Each of the 9 point defects in crystals that contain chlorine in the table has been treated with r2SCAN in the unnamed plane-wave code, and the defect formation energy and outward shift of the neighbours given there are the results of these calculations.

| crystal | crystal structure | defect | defect formation energy (eV) | mean outward shift of neighbours (Å) |
|---|---|---|---|---|
| Sc7Cl10 | C2/m | Sc vacancy (site 3 of 4), cell of 50 atoms | -3.2 | -0.223 |
| CaCl2O4 | – | O vacancy, sheet, cell of 27 atoms | 0.3 | -0.594 |
| Zr4BrN4Cl3 | – | Br-on-Cl antisite (site 2 of 2), sheet, cell of 36 atoms | 0.4 | 0.005 |
| Cu3TeS3Cl | R3m | Te vacancy, cell of 31 atoms | 1.8 | -0.204 |
| CsRbNi2Cl6 | P-6m2 | Cl vacancy (site 1 of 2), cell of 29 atoms | 2.7 | 0.070 |
| NaLiAg2Cl4 | Pmm2 | Ag-on-Li antisite, cell of 32 atoms | 2.7 | 0.097 |
| KCl | Immm | Cl vacancy, −1% biaxial strain in the (110) plane, cell of 31 atoms | 4.9 | 0.007 |
| Na3ClO | Pm-3m | O vacancy, cell of 39 atoms | 5.5 | 0.056 |
| K2BrCl | P4/mmm | K vacancy (next to 2 Br and 4 Cl), cell of 31 atoms | 5.6 | 0.128 |

Where the defect formation energy is higher, the outward shift of the neighbours is usually larger too. The tendency is not without exceptions. Thus the O vacancy in Na3ClO has a higher defect formation energy than the Ag-on-Li antisite in NaLiAg2Cl4 (5.5 eV against 2.7 eV), yet its outward shift of the neighbours is smaller: 0.056 Å compared with 0.097 Å. The highest defect formation energy in the table, 5.6 eV, belongs to the K vacancy in K2BrCl, whereas the Sc vacancy in Sc7Cl10 has the lowest, -3.2 eV. All defects considered here are neutral. Their energies are given for atoms exchanged with the pure elements.